### Computed minimum direct gap and effective hole mass, crystals of space group Immm that contain oxygen

For 10 crystals of space group Immm that contain oxygen I calculated the minimum direct gap and effective hole mass with PBE, using CP2K 2026.2. The results are in the table. Structure relaxation was done earlier, with PBEsol.

```
crystal    minimum direct gap (eV)  hole mass (mₑ)
HfGe3O8                       1.64           1.564
SiGe3O8                       2.26           1.304
TiSi3O8                       1.74           1.486
Hf2SiSnO8                     2.05           1.608
TiGe3O8                       1.72           1.510
Ge3SnO8                       1.19           1.389
Ce2HfO6                       2.18           1.575
SiGe2SnO8                     1.82           1.443
Hf3TiO8                       2.55           1.913
Si3SnO8                       3.44           1.411
```

The effective hole mass and the minimum direct gap do not appear to be related in any clear way here.